The entries of the following table give the band gap and refractive index of 16 crystals of space group I4mm, as computed with PBEsol in VASP 6.6.1.

| crystal | band gap (eV) | long-wavelength refractive index |
|---|---|---|
| MgTi2PbO6 | 2.02 | 2.325 |
| HfSnPb2O6 | 2.36 | 2.445 |
| ZrTiSn2O6 | 1.42 | 2.625 |
| BaPb3O4 | 1.87 | 2.507 |
| Ti2SnPbO6 | 1.06 | 2.631 |
| ZrTiPb2O6 | 2.15 | 2.622 |
| HfTiSn2O6 | 1.43 | 2.646 |
| SrLaAlO4 | 3.02 | 2.087 |
| BaZr2PbO6 | 3.29 | 2.353 |
| Mg2HfTiO6 | 2.82 | 1.994 |
| Sr4H4BrCl3 | 3.74 | 1.952 |
| Hg2IBr | 1.38 | 2.815 |
| Rb2SnBrCl5 | 2.06 | 1.750 |
| HfTiGe2O6 | 1.49 | 2.493 |
| ZrTiGe2O6 | 1.48 | 2.467 |
| K2TaNbO6 | 1.78 | 2.397 |

Among all entries, the highest refractive index is found for Hg2IBr and the lowest refractive index for Rb2SnBrCl5, with values of 2.815 and 1.750 respectively. On the whole, the band gap runs against the refractive index, with crystals of higher refractive index mostly showing a smaller band gap. The trend does not hold for every pair. For BaZr2PbO6 the refractive index is 2.353, higher than the 1.750 of Rb2SnBrCl5, but the band gap of BaZr2PbO6 is 3.29 eV, which is larger than the 2.06 eV found for Rb2SnBrCl5. Ti2SnPbO6 and ZrTiPb2O6 have almost the same refractive index, 2.631 and 2.622, yet their values of the band gap differ clearly, at 1.06 eV and 2.15 eV.